For 10 point defects in crystals that contain yttrium, the table reports the density of states near the Fermi level and distance to the site's neighbours. These are calculated values: GPAW 26.7.0 was used with r2SCAN throughout.

| crystal | crystal structure | defect | DOS within 0.4 eV of the Fermi level (states/eV per atom) | mean distance to neighbours (Å) |
|---|---|---|---|---|
| YNi2B2C | I4/mmm | 25% Au | 0.4 | 2.3056 |
| YTi2Ga4 | I4/mmm | 25% Si | 0.6 | 2.7538 |
| YAl2Ge2 | P-3m1 | Bi-doped, cell of 30 atoms | 0.3 | 2.7892 |
| LaY3Se4 | Pm-3m | Lu-doped, cell of 32 atoms | 0.5 | 2.7920 |
| YSi2 | P6/mmm | Hf-doped, cell of 36 atoms | 0.5 | 3.0069 |
| Y4Ge3 | I-43d | 16.7% As | 0.6 | 3.0686 |
| Y2CoRu3 | R-3m | 25% Hf | 0.9 | 3.0751 |
| YRu3B2 | P6/mmm | 25% Lu | 0.6 | 3.1197 |
| YOs2 | P6_3/mmc | 25% Hf | 0.9 | 3.1204 |
| YRh2 | cubic Laves | 25% La | 0.7 | 3.1891 |

As a general tendency, the density of states near the Fermi level is higher where the distance to the site's neighbours is larger. Hf-doped YSi2 and YTi2Ga4 with 25% Si go against this tendency. The distance to the site's neighbours of Hf-doped YSi2 (3.0069 Å) is larger than that of YTi2Ga4 with 25% Si (2.7538 Å), yet its density of states near the Fermi level (0.5 states/eV per atom) is lower than the density of states near the Fermi level of YTi2Ga4 with 25% Si (0.6 states/eV per atom).